The following table contains calculated change in volume per atom and distance to the site's neighbours for 9 point defects in crystals that contain aluminium. The calculations used GFN1-xTB as implemented in tblite.

| crystal | crystal structure | defect | change in volume (%) | mean distance to neighbours (Å) |
|---|---|---|---|---|
| Al2Ga3As5 | Cm | P-doped, cell of 30 atoms | -0.43 | 2.41 |
| AlP | wurtzite | 12.5% Sn | -0.28 | 2.64 |
| Al4AsP3 | Amm2 | Te-doped, −1.2% biaxial strain in the (001) plane, cell of 32 atoms | 2.45 | 2.63 |
| Al5GaAs2P4 | Cm | 12.5% C | -3.92 | 2.10 |
| Ga3AlAs4 | Pmm2 | In-doped, cell of 32 atoms | 0.12 | 2.67 |
| Al3Ga3SbAs3P2 | P31m | Zn-doped, cell of 36 atoms | -0.16 | 2.55 |
| AlGa2As3 | P3m1 | 16.7% Bi | 9.96 | 2.66 |
| Al2AsP | P-4m2 | 12.5% Te | 3.32 | 2.63 |
| AlInAsP | R3m | Ge-doped, +3% biaxial strain in the (0001) plane, cell of 28 atoms | -0.37 | 2.58 |

Crystals with a larger distance to the site's neighbours generally have a larger change in volume per atom as well. Contrary to this tendency, the change in volume per atom of In-doped Ga3AlAs4 (0.12 %) is smaller than that of Al2AsP with 12.5% Te (3.32 %), even though the distance to the site's neighbours of In-doped Ga3AlAs4 (2.67 Å) is larger than that of Al2AsP with 12.5% Te (2.63 Å). The distance to the site's neighbours of AlP with 12.5% Sn (2.64 Å) is close to that of AlGa2As3 with 16.7% Bi (2.66 Å). Their change in volume per atom, however, differs clearly, at -0.28 % and 9.96 %. The change in volume per atom ranges from -3.92 % for Al5GaAs2P4 with 12.5% C to 9.96 % for AlGa2As3 with 16.7% Bi.